For 9 point defects in crystals that contain yttrium, the table gives density of states near the Fermi level and distance to the site's neighbours as calculated with PBE in GPAW 26.7.0.

| crystal | crystal structure | defect | DOS within 0.4 eV of the Fermi level (states/eV per atom) | mean distance to neighbours (Å) |
|---|---|---|---|---|
| YFe2 | cubic Laves | Lu-doped, cell of 24 atoms | 0.96 | 3.0292 |
| YNi2Si2 | I4/mmm | 10% Cu | 0.57 | 2.3639 |
| LaYAl4 | F-43m | Zr-doped, cell of 24 atoms | 0.55 | 3.2721 |
| YNb6Sn6 | P6/mmm | 16.7% Al | 0.50 | 2.8855 |
| YAl2 | cubic Laves | Pb-doped, cell of 24 atoms | 0.46 | 2.9354 |
| YGa2 | P6/mmm | 25% Sn | 0.36 | 2.6676 |
| YGa5Co | P4/mmm | Zr-doped, cell of 28 atoms | 0.35 | 2.9440 |
| Y2MgGe2 | P4/mbm | Lu-doped, cell of 30 atoms | 0.32 | 3.3632 |
| YCI | – | Lu-doped, sheet, cell of 24 atoms | 0.26 | 2.5559 |

Here, knowing the distance to the site's neighbours of a crystal says little about its density of states near the Fermi level.